**Crystals that contain tin: density, mean nearest-neighbour distance and formation energy**

For 19 crystals that contain tin, the table gives the density, mean nearest-neighbour distance and formation energy. These are calculated values, obtained with SevenNet-0 in SevenNet. Keep in mind that the mean atomic mass is simply worked out from the formula and is not an output of the calculations.

```
crystal         structure  density (g/cm³)  mean nearest-neighbour distance (Å)  mean atomic mass (u)  formation energy (eV/atom)
Al4SiSnO10           Amm2              4.1                               1.8433                 25.92                     −2.6559
Mg4SiSnO8            C2/m              4.0                               1.9183                 26.57                     −2.4752
SiGeSnO6               P1              3.8                               1.7132                 35.05                     −1.9531
SnSiO4               Cmmm              5.7                               1.8582                 35.13                     −2.0447
Li3ZnSn               R3m              4.0                               2.7451                 40.98                     −0.3267
HfSiGeSnO8          I-4m2              6.3                               1.7746                 43.83                     −2.3701
SnO2                I-42d              3.7                               1.9657                 50.24                     −1.3410
Sc2SnPbO6          P4/mmm              6.2                               2.2019                 51.18                     −1.9484
Si10GeSn4C             Cm              3.9                               2.2968                 52.52                      0.2174
CeSnO4               C2/c              6.7                               2.1085                 53.80                     −2.5195
SrZrSnPbO6         P4/mmm              6.9                               2.2393                 60.07                     −2.3177
In2Sn2IBrO6          Fmmm              6.2                               2.2050                 64.15                     −0.9115
HfSnS4              P-4m2              5.5                               2.5489                 70.91                     −0.8055
SiGeSn2             P-4m2              4.9                               2.6364                 84.53                      0.0943
GeSn                 Imm2              5.3                               2.6085                 95.67                      0.0440
Ge2SnTe3           P4/mmm              6.2                               3.0273                107.80                     −0.1633
ErCuSn       half-Heusler              8.7                               2.7909                116.51                     −0.6071
CdSn2Pb3Se6          Cmmm              7.1                               2.9448                120.44                     −0.5115
CeLuSn6            P4/mmm              8.2                               3.2711                128.42                     −0.4491
```

The highest formation energy in the table belongs to Si10GeSn4C, at 0.2174 eV/atom. At the other end, Al4SiSnO10 has the lowest formation energy, at −2.6559 eV/atom. As a rough rule in this set, the higher the formation energy, the larger the mean nearest-neighbour distance, with some pairs breaking the pattern. A case that breaks the pattern is Si10GeSn4C. Its formation energy of 0.2174 eV/atom is higher than the −0.5115 eV/atom of CdSn2Pb3Se6, and yet its mean nearest-neighbour distance, at 2.2968 Å, is smaller than the 2.9448 Å of CdSn2Pb3Se6. Among these crystals, 10 contain oxygen. Their mean formation energy is −2.0537 eV/atom, while the rest have a mean formation energy of −0.2786 eV/atom.